## Calculated volume per atom and density for crystals of space group C222

The table below lists the volume per atom and density of 15 crystals of space group C222, calculated with PBEsol in VASP 6.6.1. We did not compute the mean atomic mass. It was obtained from the chemical formula.

```
crystal	mean atomic mass (u)	volume per atom (Å³)	density (g/cm³)
Al8Cu2PtRu	53	15.11	5.9
TaNb3O8	49	11.72	6.9
Ti2SiGe3	57	15.07	6.3
In8AuPd	122	23.68	8.6
Al8NiRhIr2	63	15.40	6.8
Al5InSb6	82	30.13	4.5
W2MoGe6	100	14.97	11.1
AuPtGe8	97	18.07	8.9
ZrTaW2Si8	72	14.32	8.4
TiV2RuO8	32	10.96	4.8
Ti3SiO8	25	10.66	3.9
ZrHfRu2O8	50	12.90	6.4
Ba2YTaF12	48	15.32	5.2
In8CdFe	109	24.11	7.5
ZrHf2NbO8	56	13.68	6.8
```

On the whole, the volume per atom tended to be larger where the mean atomic mass was higher. An exception to this was found in W2MoGe6 compared with Al8NiRhIr2: 100 u against 63 u for the mean atomic mass, which is higher for W2MoGe6, but 14.97 Å³ against 15.40 Å³ for the volume per atom, which is smaller for W2MoGe6. Al5InSb6 came out with the largest volume per atom, 30.13 Å³, while Ti3SiO8 had the smallest volume per atom, 10.66 Å³. The mean volume per atom was 25.97 Å³ among the 3 crystals that contain indium and 14.02 Å³ among the rest.